# Density and net spin moment per atom of crystals of space group P-6m2: calculated values

The table lists the density and net spin moment per atom of 12 crystals of space group P-6m2, as calculated with rev-vdW-DF2 in VASP.

| crystal | density (g/cm³) | net moment per atom (μB) |
|---|---|---|
| FeBPN | 3.949 | 0.341 |
| TaFeS4 | 5.704 | 0.233 |
| MnTeS | 6.141 | 0.395 |
| VNiBr2N2 | 5.037 | 0.381 |
| TiReTe4 | 7.842 | 0.021 |
| VPtTe2Se2 | 7.920 | 0.094 |
| VFeN2Cl2 | 3.722 | 0.746 |
| VCrTe4 | 6.979 | 0.141 |
| VCoTe4 | 7.103 | 0.122 |
| VMoSe4 | 6.314 | 0.143 |
| CrMoTe4 | 7.172 | 0.339 |
| VCrTe2Se2 | 6.584 | 0.167 |

- Where the density is higher, the net spin moment per atom is mostly smaller.
- An exception is found in CrMoTe4 and VMoSe4: the density of CrMoTe4 is higher (7.172 g/cm³ against 6.314 g/cm³), yet its net spin moment per atom is larger (0.339 μB against 0.143 μB).
- The density ranges from 3.722 g/cm³ for VFeN2Cl2 to 7.920 g/cm³ for VPtTe2Se2.
- Among the crystals, 3 contain nitrogen. Their mean density is 4.236 g/cm³, against 6.862 g/cm³ for the remainder.